## Maximum zone-centre phonon frequency without LO shift, estimated Vickers hardness and Debye temperature of crystals of space group R3m

The numbers below are calculated, not measured. They give maximum zone-centre phonon frequency without LO shift, estimated Vickers hardness and Debye temperature for 6 crystals of space group R3m, from PBEsol runs in VASP 6.6.1.

| crystal | max. phonon at Γ, no LO shift (cm⁻¹) | estimated Vickers hardness (GPa) | elastic Debye temperature (K) |
|---|---|---|---|
| Si4SnC5 | 920.35 | 23 | 870 |
| Al5As3P2 | 448.16 | 6 | 429 |
| Al4GaSb3P2 | 424.35 | 5 | 331 |
| Al2GaIn2As5 | 363.39 | 5 | 298 |
| In4As3P | 306.92 | 4 | 249 |
| AlGaIn2Sb4 | 309.54 | 4 | 221 |

Si4SnC5 has the highest maximum zone-centre phonon frequency without LO shift, at 920.35 cm⁻¹. In4As3P has the lowest, at 306.92 cm⁻¹. Estimated Vickers hardness and maximum zone-centre phonon frequency without LO shift tend to go together. Where the estimated Vickers hardness is higher, the maximum zone-centre phonon frequency without LO shift is usually higher too. Of these crystals, 3 contain indium. Their mean maximum zone-centre phonon frequency without LO shift is 326.62 cm⁻¹, against 597.62 cm⁻¹ for the rest.